Crystals of space group R-3m that contain oxygen and their calculated lattice parameter a, density of states near the Fermi level and Fermi velocity

For 14 crystals of space group R-3m that contain oxygen, the lattice parameter a, density of states near the Fermi level and Fermi velocity listed in the table are results of calculations carried out with CP2K at the PBE level. Mean atomic masses are included for reference and follow from the formulas rather than from any calculation.

\begin{tabular}{lrrrr}
\hline
crystal & a (Å) & DOS within 0.2 eV of the Fermi level (states/eV per atom) & mean atomic mass (u) & mean Fermi velocity (×10⁵ m/s) \\
\hline
LiWO2 & 2.776 & 0.22 & 56 & 7.0 \\
NaNiO2 & 2.994 & 0.54 & 28 & 1.4 \\
Ti2CO & 3.034 & 0.43 & 31 & 4.6 \\
NaWO2 & 2.837 & 0.23 & 60 & 6.9 \\
Hf2CO & 3.250 & 0.26 & 96 & 6.9 \\
MgCuO2 & 3.052 & 0.80 & 30 & 1.3 \\
LiNiO2 & 2.897 & 0.59 & 24 & 1.6 \\
LiMoO2 & 2.799 & 0.26 & 34 & 6.3 \\
TiCuO2 & 2.965 & 0.62 & 36 & 2.8 \\
LiTiO2 & 2.917 & 0.44 & 22 & 3.5 \\
AlHgO2 & 2.917 & 0.43 & 65 & 3.4 \\
NaTiO2 & 2.991 & 0.53 & 26 & 2.9 \\
Zr2CO & 3.297 & 0.30 & 53 & 6.6 \\
In2CO & 3.437 & 0.20 & 64 & 5.0 \\
\hline
\end{tabular}

On the whole, the density of states near the Fermi level and the Fermi velocity move in opposite directions: where the density of states near the Fermi level is higher, the Fermi velocity is usually lower. One departure from the trend concerns Hf2CO and In2CO. Although the density of states near the Fermi level of Hf2CO is higher, at 0.26 states/eV per atom compared with 0.20 states/eV per atom, its Fermi velocity is higher, 6.9 ×10⁵ m/s against 5.0 ×10⁵ m/s. The density of states near the Fermi level spans the range from 0.20 states/eV per atom for In2CO to 0.80 states/eV per atom for MgCuO2.